**Films with (11-20) faces: density of states near the Fermi level and work function**

Calculated density of states near the Fermi level and work function are given for 12 films with (11-20) faces, using r2SCAN as implemented in GPAW. Geometry relaxation had been carried out with PBE before these calculations.

| crystal | crystal structure | film | DOS within 0.2 eV of the Fermi level (states/eV per atom) | work function (eV) |
|---|---|---|---|---|
| NbN(11-20) | WC type | 14.8 Å | 0.329 | 4.2 |
| Ca2P(11-20) | R-3m | 14.6 Å | 0.426 | 2.9 |
| MoN(11-20) | – | 9 Å, Mo at the surface | 0.558 | 4.3 |
| InAgAu3(11-20) | P3m1 | 9.2 Å | 0.332 | 4.6 |
| YGa2(11-20) | P6/mmm | 8.5 Å | 0.645 | 4.4 |
| LiCuPb(11-20) | P6_3/mmc | 9.3 Å | 0.442 | 4.2 |
| SrAlGe(11-20) | P-6m2 | 6.5 Å | 0.349 | 3.6 |
| MoB2(11-20) | R-3m | 4.5 Å | 0.300 | 4.9 |
| HfGa(11-20) | WC type | 10.9 Å | 0.719 | 3.2 |
| TiAl(11-20) | WC type | 7.2 Å | 0.744 | 3.4 |
| GaSe(11-20) | NiAs type | 13.4 Å | 0.189 | 5.0 |
| Si2GeC(11-20) | R3m | 6.9 Å | 0.232 | 4.6 |

The highest density of states near the Fermi level in the table belongs to TiAl(11-20) (0.744 states/eV per atom), the lowest to GaSe(11-20) (0.189 states/eV per atom). The data show a tendency for density of states near the Fermi level to be lower where work function is larger. This does not hold for YGa2(11-20) and SrAlGe(11-20): YGa2(11-20) has the larger work function (4.4 eV against 3.6 eV), but its density of states near the Fermi level is higher (0.645 states/eV per atom against 0.349 states/eV per atom).